### Crystals that contain gallium: minimum direct gaps

Listed are 11 crystals that contain gallium with their minimum direct gaps, as calculated with PBEsol0 in VASP 6.6.1. The crystal structures were relaxed beforehand with PBEsol. The mean atomic mass column follows directly from each formula and was not calculated.

| crystal | minimum direct gap (eV) | mean atomic mass (u) |
|---|---|---|
| GaIn2As3 (P3m1) | 0.95 | 87.4 |
| GaInAs2 (R3m) | 1.05 | 83.6 |
| Ga3SbAs2 (I-4m2) | 1.40 | 80.1 |
| GaIn2As2P (Imm2) | 1.36 | 80.0 |
| GaAgSeS (Cc) | 2.34 | 72.2 |
| GaIn2BiO6 (R3) | 4.18 | 60.4 |
| GaAl3As4 (P-43m) | 2.78 | 56.3 |
| LiGaW2O8 (P2/c) | 5.44 | 47.7 |
| ScGa3O6 (R3) | 5.92 | 35.0 |
| AlGaP2S8 (C2) | 4.08 | 34.6 |
| ScAl2GaN4 (P-42m) | 5.43 | 28.1 |

The largest minimum direct gap is found for ScGa3O6 and the smallest minimum direct gap for GaIn2As3, at 5.92 eV and 0.95 eV. In most cases, the mean atomic mass decreases as the minimum direct gap increases. Against this tendency, LiGaW2O8 has a larger minimum direct gap than AlGaP2S8 (5.44 eV against 4.08 eV) and still a higher mean atomic mass (47.7 u against 34.6 u). The 5 crystals that contain arsenic have a mean minimum direct gap of 1.51 eV, the others one of 4.56 eV. Some of these crystals exist only on paper, and calculations of this kind cannot show which of them can be made.